I run PBE calculations in PySCF for 7 crystals that contain rubidium, and the table shows the resulting band gaps. I include the mean atomic mass for comparison, but it comes straight from the formula, not from the calculations.

```
crystal        structure  mean atomic mass (u)  band gap (eV)
RbK3SeS4             R3m                    46           1.34
Rb2K2SeS4           Cmm2                    51           1.41
Rb3KSeS4             R3m                    56           1.46
Rb4SeS4            P-43m                    61           1.47
RbErO2              R-3m                    71           2.77
RbBr           rock salt                    83           4.14
Cs3Rb2KBr3Cl3       Cmm2                    80           4.20
```

The band gap ranges from 1.34 eV for RbK3SeS4 up to 4.20 eV for Cs3Rb2KBr3Cl3. Crystals with a larger band gap mostly have a higher mean atomic mass as well, though not without exception. Against this tendency, Cs3Rb2KBr3Cl3 has a larger band gap than RbBr (4.20 eV against 4.14 eV) and yet a lower mean atomic mass (80 u against 83 u). The crystals that contain sulfur (4 of them) have a mean band gap of 1.42 eV, the others one of 3.70 eV.